# Point defects in crystals that contain bromine: change in volume per atom, maximum gap near the Fermi level and distance to the site's neighbours

This table covers 12 point defects in crystals that contain bromine. Their change in volume per atom, maximum gap near the Fermi level and distance to the site's neighbours were calculated with PBE+D3(BJ) using VASP 6.6.1.

```
crystal	crystal structure	defect	change in volume (%)	max. gap near the Fermi level (eV)	mean distance to neighbours (Å)
BiSbSe2Br2	P2_1/m	S-doped, cell of 24 atoms	-0.9	1.3	2.625
HgIBr	P-4m2	Ag-doped, cell of 24 atoms	-2.3	1.1	2.654
MgBr2	CdI2 type	25% In, −0.5% biaxial strain in the (0001) plane	2.3	1.9	2.836
Ti2BrN2Cl	R3m	S-doped, cell of 24 atoms	-1.0	0.6	2.684
BeBr2	Ibam	Sb-doped, cell of 30 atoms	8.6	1.9	2.834
SbSBr	Pnma	25% Pb	1.7	1.6	2.947
SbBr3	R-3	Pb-doped, cell of 32 atoms	0.1	2.3	3.017
Bi4I3Br	Cm	Pb-doped, cell of 24 atoms	-0.2	0.4	3.195
Mg2IBr3	P3m1	11.1% S	-1.3	3.1	2.441
AuBr	P4_2/ncm	12.5% Cd, +1.2% biaxial strain in the (001) plane	3.2	0.5	2.942
TiBr4	C2/c	6.25% S	-1.2	0.9	2.193
NbSeSBr2	C2/m	P-doped, cell of 30 atoms	-0.1	0.4	2.225
```

Across these crystals, changes in volume per atom and maximum gaps near the Fermi level vary without evident connection.